**Young's modulus, density and bulk modulus for a set of crystals that contain titanium**

This table contains calculated values of Young's modulus, density and bulk modulus for 9 crystals that contain titanium. All calculations were done in the unnamed plane-wave code using PBEsol.

```
crystal    structure  Young's modulus (GPa)  density (g/cm³)  bulk modulus (GPa)
TiMoN2          C2/m                 540.61            7.427              335.14
Ti2Co3Ir3       R-3m                 380.94           13.817              280.23
TiTaW2        P4/mmm                 181.94           15.421              233.28
TiTaMoP3        P3m1                 284.96            7.813              193.37
TiTaAlMo        P4mm                 204.73            9.097              169.07
Ti3SeS2           Cm                 250.78            5.276              146.68
Ba2TiSnO6       Amm2                 216.78            6.645              135.41
TiAl2Ag        P-6m2                 163.31            5.421              115.14
Ti3Pb2O8        C2/m                 106.47            6.480               94.84
```

The highest density in the table is that of TiTaW2, 15.421 g/cm³, and the lowest is that of Ti3SeS2, 5.276 g/cm³. Crystals with a higher bulk modulus mostly also have a higher density.

One exception is TiMoN2. Its bulk modulus is higher than that of TiTaW2 (335.14 GPa against 233.28 GPa), but its density, 7.427 g/cm³, is lower than that of TiTaW2, 15.421 g/cm³. Averaged over the 3 crystals that contain tantalum, the density is 10.777 g/cm³, compared with 7.511 g/cm³ for the remaining crystals.

Not all of these crystals are necessarily possible to make, and this is not shown by calculations of this kind. Some exist only on paper.